Listed here are 13 crystals that contain silicon together with their formation energy, density and volume per atom, each obtained from an r2SCAN calculation in VASP 6.6.1.

\begin{tabular}{lrrr}
\hline
crystal & formation energy (eV/atom) & density (g/cm³) & volume per atom (Å³) \\
\hline
HfSiO4 (P4/mmm) & -2.6016 & 8.0 & 9.33 \\
CdSiO3 (Cm) & -2.0215 & 5.3 & 11.92 \\
W3MoSi7Ge (Amm2) & -0.2831 & 9.3 & 13.62 \\
WSiGe (Cmmm) & -0.0611 & 11.1 & 14.25 \\
TiNbSi4 (C2/m) & -0.4690 & 4.8 & 14.56 \\
HfTi2MoSi8 (Pm) & -0.4199 & 5.6 & 14.65 \\
Ru4Si3Pb (R3) & -0.2177 & 9.9 & 14.65 \\
Zr3Nb5Si8 (Pm) & -0.7322 & 6.2 & 16.14 \\
Ca6SiSnO2 (Fm-3m) & -1.7241 & 3.2 & 21.69 \\
Si6Ge2Sn3C (Cm) & 0.3171 & 4.3 & 21.79 \\
SiGe3 (C2/m) & 0.0083 & 4.6 & 22.06 \\
SnSiO4 (F-43m) & -2.1750 & 2.6 & 22.13 \\
Si4GeSn (Cm) & 0.1826 & 3.4 & 24.49 \\
\hline
\end{tabular}

Of the crystals in the table, Si4GeSn has the largest volume per atom, at 24.49 Å³, and HfSiO4 has the smallest, at 9.33 Å³. As a rule, though with exceptions, a crystal whose density is higher has a smaller volume per atom.

Not every pair follows it, however. For Ru4Si3Pb the density is 9.9 g/cm³ and for CdSiO3 it is 5.3 g/cm³, so Ru4Si3Pb has the higher density, but its volume per atom of 14.65 Å³ is larger than the 11.92 Å³ found for CdSiO3. Although Ru4Si3Pb has the larger volume per atom, it is the denser of the two because its atoms are heavier on average, at 87.0 u against 37.7 u for CdSiO3. Averaged over the 4 crystals that contain tin, the volume per atom is 22.52 Å³, against 14.58 Å³ for the rest. The calculations leave open whether all of these crystals can be prepared, and some of them exist only as computed structures.